## Surface energy and mean nearest-neighbour distance of films with (11-20) faces

For 14 films with (11-20) faces, we calculated the surface energy and mean nearest-neighbour distance with PET-OMAD-S in UPET, and the results are collected in the table below.

\begin{tabular}{lrrrr}
\hline
crystal & crystal structure & film & surface energy (J/m²) & mean nearest-neighbour distance (Å) \\
\hline
LiBC(11-20) & P6\_3/mmc & 5.5 Å & 2.942 & 1.7015 \\
ScB2(11-20) & P6/mmm & 6.3 Å & 3.110 & 1.9342 \\
GaInSbP(11-20) & R3m & 4.3 Å & 0.346 & 2.4470 \\
AlCdAsSe(11-20) & R3m & 6.2 Å & 0.550 & 2.4531 \\
SrCuP(11-20) & P6\_3/mmc & 6.2 Å & 1.061 & 2.4952 \\
Cd3SeS2(11-20) & P-3m1 & 7.7 Å & 0.600 & 2.5626 \\
CaAl2Si2(11-20) & P-3m1 & 8.3 Å & 1.016 & 2.5678 \\
In3As2P(11-20) & P3m1 & 8.5 Å & 0.561 & 2.5758 \\
CuAuSn2(11-20) & P-3m1 & 6.3 Å & 0.847 & 2.6384 \\
SrSi2(11-20) & CdI2 type & 7.9 Å & 0.663 & 2.6823 \\
BaSi2(11-20) & CdI2 type & 12.2 Å & 0.523 & 2.7062 \\
BaSrAlGa3(11-20) & P3m1 & 8.8 Å & 0.783 & 2.7754 \\
ZrTe(11-20) & WC type & 3.8 Å & 1.076 & 2.9003 \\
CaZrBi2(11-20) & R-3m & 8.6 Å & 0.731 & 2.9400 \\
\hline
\end{tabular}

For these crystals, knowing the surface energy gives little indication of the mean nearest-neighbour distance. The mean nearest-neighbour distance ranges from 1.7015 Å for LiBC(11-20) to 2.9400 Å for CaZrBi2(11-20).